Calculations with PBEsol in VASP supplied the net spin moment per atom and density of states near the Fermi level of the 6 crystals of space group P2/m that contain selenium shown in the table.

```
crystal     net moment per atom (μB)  DOS within 0.2 eV of the Fermi level (states/eV per atom)
MnCr3Se4                       0.094                                                      0.748
FePdTe2Se2                     0.137                                                      0.698
MnPdTe2Se2                     0.402                                                      0.555
NaLiV2Se4                      0.500                                                      0.984
MnGaSe2I                       0.925                                                      0.297
MnGaSe2Br                      0.959                                                      0.217
```

As the density of states near the Fermi level increases, the net spin moment per atom tends to decrease. Take NaLiV2Se4 and FePdTe2Se2. The density of states near the Fermi level of NaLiV2Se4 is higher, 0.984 states/eV per atom against 0.698 states/eV per atom, but its net spin moment per atom, 0.500 μB, is larger than that of FePdTe2Se2, 0.137 μB.

Such calculations leave open whether each of these crystals can be synthesized. Some of them have been described only theoretically.